UPET calculations at the PET-OMAD-S level supplied the elastic constant C12 and Poisson's ratio of the 10 crystals of space group P4mm collected here.

\begin{tabular}{lrr}
\hline
crystal & C12 (GPa) & Poisson's ratio \\
\hline
CuRuMo2 & 251 & 0.40 \\
TiAlPt2 & 175 & 0.38 \\
InAg9AuSn & 92 & 0.38 \\
TiAlCu2 & 104 & 0.37 \\
Al3NiPtRh & 147 & 0.36 \\
Ca2LaPC & 41 & 0.31 \\
Hf2CdAg & 54 & 0.31 \\
Ti2CuRu & 128 & 0.31 \\
Mg2ZnGeS4 & 50 & 0.24 \\
Zr2Si2SeS & 82 & 0.24 \\
\hline
\end{tabular}

In most rows, elastic constant C12 and Poisson's ratio move together: a higher elastic constant C12 usually comes with a higher Poisson's ratio. Al3NiPtRh and InAg9AuSn do not fit the pattern. The elastic constant C12 of Al3NiPtRh, 147 GPa, is higher than that of InAg9AuSn, 92 GPa, but its Poisson's ratio is lower: 0.36 versus 0.38. Splitting the table helps: the 3 entries that contain copper average 161 GPa in elastic constant C12, the remaining ones 92 GPa.

A calculation can describe a crystal without showing that it can be made. Some of the crystals here exist only on paper.